### Ionisation energy, band gap and electron affinity of films with (11-20) faces

Calculations with PBEsol in VASP provide the ionisation energy, band gap and electron affinity of the 12 films with (11-20) faces compiled below. The calculations used structures previously relaxed with PBE.

| crystal | crystal structure | film | ionisation energy (eV) | band gap (eV) | electron affinity (eV) |
|---|---|---|---|---|---|
| Al2CS(11-20) | R3m | 8.6 Å | 4.6 | 0.6 | 4.1 |
| AlCuO2(11-20) | P6_3/mmc | 7.2 Å | 4.8 | 1.5 | 3.4 |
| ZnSiAsP(11-20) | R3m | 3.9 Å | 4.9 | 0.5 | 4.4 |
| InBP2(11-20) | R3m | 3.7 Å | 5.4 | 1.1 | 4.3 |
| Al2PN(11-20) | P3m1 | 5.2 Å | 5.4 | 1.4 | 4.1 |
| CdZnS2(11-20) | R3m | 6.0 Å | 6.0 | 2.0 | 4.0 |
| SiGe(11-20) | P-3m1 | 4.0 Å, H-capped | 5.5 | 2.6 | 2.9 |
| AlGa2As3(11-20) | P3m1 | 8.1 Å | 5.1 | 1.0 | 4.1 |
| LuF3(11-20) | P-3m1 | 3.9 Å | 9.7 | 7.4 | 2.4 |
| Zn3TeSeS(11-20) | P3m1 | 8.2 Å | 5.6 | 1.7 | 3.8 |
| Li3As(11-20) | P6/mmm | 11.3 Å | 4.0 | 0.8 | 3.2 |
| BN(11-20) | wurtzite | 7.7 Å | 6.7 | 3.9 | 2.8 |

The data show a tendency for the band gap to be smaller in crystals whose electron affinity is larger. Comparing Al2PN(11-20) with Li3As(11-20) gives a counterexample. The electron affinity of Al2PN(11-20) (4.1 eV) exceeds that of Li3As(11-20) (3.2 eV), while the band gap of Al2PN(11-20) (1.4 eV) is larger than that of Li3As(11-20) (0.8 eV). Separating the 3 crystals that contain phosphorus from the others gives mean electron affinity values of 4.3 eV and 3.4 eV, respectively. The electron affinity ranges from 2.4 eV for LuF3(11-20) to 4.4 eV for ZnSiAsP(11-20).